For 15 elemental crystals, the volume per atom and density were calculated with BLYP in VASP, and the results are collected below.

```
crystal  structure  volume per atom (Å³)  density (g/cm³)
Rb             hcp                  96.2              1.5
Ca          P6/mmm                  43.2              1.5
Cd           Pm-3m                  30.3              6.2
Lu             fcc                  29.8              9.7
Au          P6/mmm                  20.0             16.4
Si            Ia-3                  19.6              2.4
Au             fcc                  19.5             16.8
Ti          P6/mmm                  17.6              4.5
Rh        I4_1/amd                  16.6             10.3
Pd        P6_3/mmc                  16.4             10.7
Rh          P6/mmm                  15.3             11.2
Cu            C2/m                  12.8              8.3
Fe           Pm-3n                  10.9              8.5
Be           Pm-3m                  10.5              1.4
Be             bcc                   7.8              1.9
```

The volume per atom ranges from 7.8 Å³ for Be (bcc) up to 96.2 Å³ for Rb. In this table, the volume per atom and the density show no clear relation to each other. Since density is mass per volume, it can be written as the mean atomic mass over the volume per atom. Expressed in u and Å³, this ratio becomes a density in g/cm³ once it is multiplied by 1.6605. Si and Au (fcc) have nearly the same volume per atom, 19.6 Å³ and 19.5 Å³, but clearly different densities, 2.4 g/cm³ and 16.8 g/cm³.